For 12 crystals that contain silver, the formation energies are given in the following table. The values were obtained from calculations with PBE in SIESTA. The column of mean atomic mass was not produced by the calculations. It is simply worked out from the formula.

```
crystal,structure,formation energy (eV/atom),mean atomic mass (u)
MnAl4Ag,I4/mmm,0.0115,45.1
V4Ag5,I4/mmm,0.2019,82.6
Al4Cu11Ag,P-4m2,-0.1664,57.2
Al4Ni3Ag,R-3m,-0.2480,49.0
K5AgSe3,P-62m,-0.9560,60.0
InAgS2,Aem2,-0.4247,71.7
TaCo2Ag,Heusler,0.1264,101.7
Al4NiAg3,R-3m,-0.0720,61.3
Ag2Te,P2_1/c,-0.0335,114.4
Co2Ag2SiGe3,Pm,0.0059,72.4
AgO2,Fd-3m,0.4810,46.6
AgGeN,P6_3mc,0.2207,64.8
```

The highest formation energy in the table is found for AgO2 (0.4810 eV/atom), and the lowest formation energy for K5AgSe3 (-0.9560 eV/atom). No clear relation between formation energy and mean atomic mass can be seen in this table.